# A table of degree of spin polarisation near the Fermi level and maximum atomic spin moment for crystals of space group I-4m2

Collected here are the degree of spin polarisation near the Fermi level and maximum atomic spin moment of 7 crystals of space group I-4m2, as obtained from PBE calculations in FLEUR. Prior to the calculations reported here, each structure was relaxed with PBEsol. The mean atomic mass follows from the chemical formula alone and is not a result of the calculations.

| crystal | mean atomic mass (u) | degree of spin polarisation (%) | max. spin moment of an atom (μB) |
|---|---|---|---|
| ErCoAgB2 | 71.14 | 78 | 2.58 |
| ErCoAuB2 | 88.96 | 83 | 2.58 |
| ErCoCuB2 | 62.27 | 78 | 2.61 |
| CrWCN | 65.46 | 19 | 1.97 |
| TaMnC | 82.63 | 33 | 2.11 |
| NbMnC | 53.29 | 27 | 2.18 |
| Ni2AuPd | 105.19 | 76 | 0.65 |

With 83 %, ErCoAuB2 shows the highest degree of spin polarisation near the Fermi level of the set, whereas CrWCN, at 19 %, shows the lowest degree of spin polarisation near the Fermi level. A tendency can be seen for the degree of spin polarisation near the Fermi level to be higher in crystals whose maximum atomic spin moment is larger. For NbMnC and Ni2AuPd the tendency does not hold. With 2.18 μB, the maximum atomic spin moment of NbMnC is larger than the 0.65 μB of Ni2AuPd, yet its degree of spin polarisation near the Fermi level, 27 %, is lower than 76 %. Taken on their own, the 3 crystals that contain carbon give a mean degree of spin polarisation near the Fermi level of 26 %, against 79 % for the rest.